The table lists the density, net spin moment per atom and mean nearest-neighbour distance of 6 crystals of four elements, calculated with r2SCAN in the unnamed plane-wave code. The column of mean atomic masses follows from the formulas and requires no calculation of the crystals.

```json
[
  {"crystal": "HfCdCu2O4 (P-3m1)", "mean atomic mass (u)": 60.25, "density (g/cm³)": 7.1, "net moment per atom (μB)": 0.02, "mean nearest-neighbour distance (Å)": 1.887},
  {"crystal": "La2MnCdO6 (R-3)", "mean atomic mass (u)": 54.12, "density (g/cm³)": 7.0, "net moment per atom (μB)": 0.30, "mean nearest-neighbour distance (Å)": 2.033},
  {"crystal": "Ba2NaOsO6 (Fm-3m)", "mean atomic mass (u)": 58.39, "density (g/cm³)": 6.8, "net moment per atom (μB)": 0.10, "mean nearest-neighbour distance (Å)": 2.129},
  {"crystal": "La2MgMnO6 (R-3)", "mean atomic mass (u)": 45.31, "density (g/cm³)": 6.5, "net moment per atom (μB)": 0.30, "mean nearest-neighbour distance (Å)": 2.016},
  {"crystal": "FeSO4F (C2/c)", "mean atomic mass (u)": 24.41, "density (g/cm³)": 3.4, "net moment per atom (μB)": 0.71, "mean nearest-neighbour distance (Å)": 1.608},
  {"crystal": "Mn2FeP6C6 (P-31m)", "mean atomic mass (u)": 28.24, "density (g/cm³)": 2.8, "net moment per atom (μB)": 0.13, "mean nearest-neighbour distance (Å)": 1.711}
]
```

The mean nearest-neighbour distance ranges from 1.608 Å for FeSO4F to 2.129 Å for Ba2NaOsO6. Crystals with a higher mean atomic mass tend to have a larger mean nearest-neighbour distance, although not without exception. HfCdCu2O4 and La2MnCdO6 do not follow this trend. HfCdCu2O4 has the higher mean atomic mass (60.25 u against 54.12 u), but its mean nearest-neighbour distance is smaller (1.887 Å against 2.033 Å).